## Computed density of states near the Fermi level and work function for a set of films with (010) faces

Each row of the table is one of 14 films with (010) faces, with its density of states near the Fermi level and work function as obtained from PBEsol calculations in VASP.

| crystal | crystal structure | film | DOS within 0.2 eV of the Fermi level (states/eV per atom) | work function (eV) |
|---|---|---|---|---|
| Pd2RhIr(010) | C2/m | 8.1 Å | 1.617 | 4.90 |
| YMgRu(010) | Cmcm | 4.5 Å | 1.189 | 3.46 |
| NbPt2(010) | Immm | 5.9 Å | 1.120 | 4.59 |
| AgAuPt2(010) | C2/m | 5.6 Å | 0.857 | 5.11 |
| TaNbB2(010) | Amm2 | 4.9 Å | 0.731 | 4.10 |
| HfTiSi2(010) | Pmn2_1 | 6.6 Å | 0.517 | 2.94 |
| FeNiB2(010) | – | 9 Å, Fe at the surface | 0.457 | 5.30 |
| CoNi2IrSi4(010) | – | 12 Å, Ir at the surface | 0.437 | 4.66 |
| TiNbSi4(010) | P2_1/m | 7.1 Å | 0.421 | 4.43 |
| Sc4Hf2Pt9Si6(010) | – | 13 Å, Hf at the surface | 0.389 | 4.23 |
| Ni2PdRuSi4(010) | – | 12 Å, Ru at the surface | 0.388 | 4.34 |
| Al3Cu2Ir(010) | Cmmm | 6.3 Å | 0.366 | 4.77 |
| Ca2MgSi2Pb(010) | – | 9 Å, Pb at the surface | 0.207 | 3.49 |
| ZrHfC2(010) | Pmmn | 7.0 Å | 0.173 | 3.96 |

The density of states near the Fermi level ranges from 0.173 states/eV per atom for ZrHfC2(010) to 1.617 states/eV per atom for Pd2RhIr(010). For these crystals, the work function does not follow the density of states near the Fermi level in any clear way. If only the 6 crystals that contain silicon are considered, the mean density of states near the Fermi level is 0.393 states/eV per atom. The remaining crystals give a mean of 0.814 states/eV per atom.